**Notes on crystals of the Cu3Au type: entropy at 298 K, Poisson's ratio, lattice parameter a and heat capacity at 300 K**

Each row is one of 14 crystals of the Cu3Au type. The columns hold the entropy at 298 K, Poisson's ratio, lattice parameter a and heat capacity at 300 K. We calculated them in VASP with PBEsol.

| crystal | entropy at 298 K (J/(K·mol of atoms)) | Poisson's ratio | a (Å) | isobaric heat capacity at 300 K (J/(K·mol of atoms)) |
|---|---|---|---|---|
| Ni3Ge | 28.9 | 0.3032 | 3.526 | 23.9 |
| Cu3Rh | 32.2 | 0.3809 | 3.634 | 24.5 |
| Cu3Ir | 33.2 | 0.3614 | 3.646 | 24.5 |
| CuRh3 | 33.2 | 0.3142 | 3.743 | 25.1 |
| PdRu3 | 31.9 | 0.2592 | 3.787 | 24.8 |
| InCu3 | 37.9 | 0.3553 | 3.794 | 25.2 |
| CuPd3 | 34.4 | 0.3578 | 3.809 | 24.9 |
| Ir3Ru | 33.5 | 0.2288 | 3.815 | 24.7 |
| NbIr3 | 33.0 | 0.2377 | 3.882 | 24.3 |
| HfZn3 | 38.7 | 0.3142 | 3.974 | 25.0 |
| LaPd3 | 41.1 | 0.3175 | 4.150 | 25.1 |
| LuAl3 | 27.8 | 0.1808 | 4.164 | 23.4 |
| Ag3Sn | 46.1 | 0.3794 | 4.172 | 26.0 |
| ScIn3 | 42.5 | 0.3193 | 4.456 | 25.4 |

Of all crystals here, Ag3Sn has the highest heat capacity at 300 K: 26.0 J/(K·mol of atoms). LuAl3 has the lowest heat capacity at 300 K: 23.4 J/(K·mol of atoms). Compare the heat capacity at 300 K with the entropy at 298 K. On the whole, a higher heat capacity at 300 K comes with a higher entropy at 298 K. The tendency does not always hold. For CuRh3 the heat capacity at 300 K is 25.1 J/(K·mol of atoms), for CuPd3 it is 24.9 J/(K·mol of atoms). The entropy at 298 K of CuRh3 is 33.2 J/(K·mol of atoms), which is lower than the 34.4 J/(K·mol of atoms) of CuPd3. PdRu3 against Cu3Ir breaks the tendency too. The heat capacity at 300 K is 24.8 J/(K·mol of atoms) for PdRu3 and 24.5 J/(K·mol of atoms) for Cu3Ir, so PdRu3 has the higher heat capacity at 300 K. Even so, PdRu3 has the lower entropy at 298 K, with 31.9 J/(K·mol of atoms) against 33.2 J/(K·mol of atoms).